Calculated density and mean nearest-neighbour distance for crystals that contain tantalum

For 12 crystals that contain tantalum, density and mean nearest-neighbour distance were calculated with PBEsol using VASP. The results are listed below.

```
crystal,structure,density (g/cm³),mean nearest-neighbour distance (Å)
Zr3Ta2Al,R32,9.42,2.9932
TiTaGe2,Pmmm,9.79,2.7561
Ta4GaTe4Se4,F-43m,8.45,2.5535
BaTaIr6Si4,P6/mmm,13.58,2.5328
NaLiTa2S6,Cmmm,4.94,2.4853
TaNb2VP4,Cm,7.55,2.4471
Ta4N,Pm-3m,15.95,2.3017
TiTa2SiC2,P-3m1,10.25,2.2483
TaMoC2,Pmm2,11.63,2.2019
Ta3NbCr2C6,Pmm2,10.88,2.1450
NaLaTaRuO6,F-43m,7.39,2.1245
Ta5MoC3N3,Imm2,13.02,2.0764
```

No clear link between mean nearest-neighbour distance and density appears in these data. Of all entries, Ta4N shows the highest density and NaLiTa2S6 the lowest: 15.95 g/cm³ against 4.94 g/cm³.